### Summary of density of states near the Fermi level and Fermi velocity for crystals that contain aluminium

The table below gives the calculated density of states near the Fermi level and Fermi velocity of 8 crystals that contain aluminium, obtained with LDA in SIESTA. Relaxation of the structures had been done with r2SCAN ahead of these runs. The mean atomic mass follows from the formula alone and needs no calculation.

| crystal | structure | DOS within 0.2 eV of the Fermi level (states/eV per atom) | mean atomic mass (u) | mean Fermi velocity (×10⁵ m/s) |
|---|---|---|---|---|
| NbAl | Cmme | 0.5 | 59.9 | 4.7 |
| TaAlCo2 | Heusler | 0.9 | 81.4 | 2.2 |
| AlCoCu | half-Heusler | 0.9 | 49.8 | 2.8 |
| TiAlFe2 | Heusler | 0.9 | 46.6 | 2.1 |
| AlMo | Cmme | 0.7 | 61.5 | 4.8 |
| GaAlSb2 | C222 | 0.4 | 85.1 | 10.3 |
| Cr2Al | I4/mmm | 0.9 | 43.7 | 2.8 |
| NbAlNi2 | Heusler | 0.6 | 59.3 | 3.2 |

The density of states near the Fermi level generally runs against the Fermi velocity: where one is higher, the other is usually lower. Not every pair fits. AlMo has a Fermi velocity of 4.8 ×10⁵ m/s and NbAl one of 4.7 ×10⁵ m/s, yet the density of states near the Fermi level of AlMo (0.7 states/eV per atom) is higher than that of NbAl (0.5 states/eV per atom).